## Results for point defects in crystals that contain tellurium: defect formation energy and maximum gap near the Fermi level

Using Quantum ESPRESSO 7.5 with PBE+D3(BJ), I calculated the defect formation energy and maximum gap near the Fermi level of 8 point defects in crystals that contain tellurium, as listed below.

| crystal | crystal structure | defect | defect formation energy (eV) | max. gap near the Fermi level (eV) |
|---|---|---|---|---|
| Bi2SbTe3 | P3m1 | Sb vacancy (6-fold site), cell of 35 atoms | 1.754 | 0.21 |
| BiSb3Te6 | R3m | Te vacancy (site 2 of 6), cell of 29 atoms | 1.644 | 0.24 |
| Sb4Te3Se3 | P2/m | Te vacancy (3-fold site), cell of 29 atoms | 1.507 | 0.25 |
| BiSb3Te4Se2 | R3m | Sb vacancy (site 1 of 3), cell of 29 atoms | 1.845 | 0.37 |
| Al2TeSe | R3m | Te-on-Se antisite, cell of 28 atoms | 0.607 | 0.78 |
| Sb4Te5S | P1 | Sb vacancy (site 1 of 4), cell of 29 atoms | 1.535 | 0.43 |
| Sb2TeSe2 | R3m | Sb interstitial, +2% biaxial strain in the (0001) plane, cell of 36 atoms | 1.975 | 0.22 |
| Cd2Sb2Te5 | P-3m1 | Sb vacancy, cell of 35 atoms | 1.732 | 0.24 |

In terms of defect formation energy, the Sb interstitial in Sb2TeSe2 was at the top with 1.975 eV and the Te-on-Se antisite in Al2TeSe at the bottom with 0.607 eV. The maximum gap near the Fermi level and the defect formation energy tended to move in opposite directions: where the maximum gap near the Fermi level was larger, the defect formation energy was mostly lower. The Sb vacancy in BiSb3Te4Se2 and the Te vacancy in BiSb3Te6 did not fit this. The maximum gap near the Fermi level of the Sb vacancy in BiSb3Te4Se2 was larger (0.37 eV against 0.24 eV), but its defect formation energy was higher, 1.845 eV against 1.644 eV. The energies refer to neutral defects, with the pure elements as the source and sink of atoms.